**Crystals of four elements: elastic constant C11, formation energy and elastic constant C13**

Here is what I got for 10 crystals of four elements. The table lists their elastic constant C11, formation energy and elastic constant C13, all calculated with PBE in VASP.

| crystal | structure | C11 (GPa) | formation energy (eV/atom) | C13 (GPa) |
|---|---|---|---|---|
| Cs2Rb2PI | R-3m | 13 | −0.66 | 4.87 |
| KNbAg2S4 | I-42m | 54 | −0.70 | 30.58 |
| NaLaSbI | P4/mmm | 64 | −1.18 | 10.66 |
| Cd3Hg2Se2S3 | R3m | 74 | −0.43 | 33.24 |
| Be3HgTe2S2 | R3m | 99 | −0.37 | 33.60 |
| Al2GaSbAs2 | I-4m2 | 111 | −0.30 | 41.51 |
| TaNbAg2O6 | R3 | 201 | −1.94 | 100.56 |
| Mg2ZrTiO6 | P4/mmm | 264 | −2.50 | 87.51 |
| YSc2In2N5 | I4mm | 336 | −0.92 | 117.31 |
| Nb2MoCN2 | P-6m2 | 546 | −0.66 | 148.35 |

I see a tendency for a higher elastic constant C11 to come with a higher elastic constant C13, with a few entries that don't follow it. I'd point to NaLaSbI and KNbAg2S4 as one exception. The elastic constant C11 is 64 GPa for NaLaSbI and 54 GPa for KNbAg2S4, while the elastic constant C13 is 10.66 GPa for NaLaSbI and 30.58 GPa for KNbAg2S4, so the elastic constant C13 of NaLaSbI is lower despite its higher elastic constant C11. Nb2MoCN2 has the highest elastic constant C13 in the table at 148.35 GPa, and Cs2Rb2PI has the lowest elastic constant C13 at 4.87 GPa. Taking only the 3 crystals that contain niobium, the average elastic constant C13 is 93.16 GPa. The remaining crystals average 46.96 GPa. As a caveat, this kind of calculation can't tell which of these crystals can be made, and a few exist only on paper.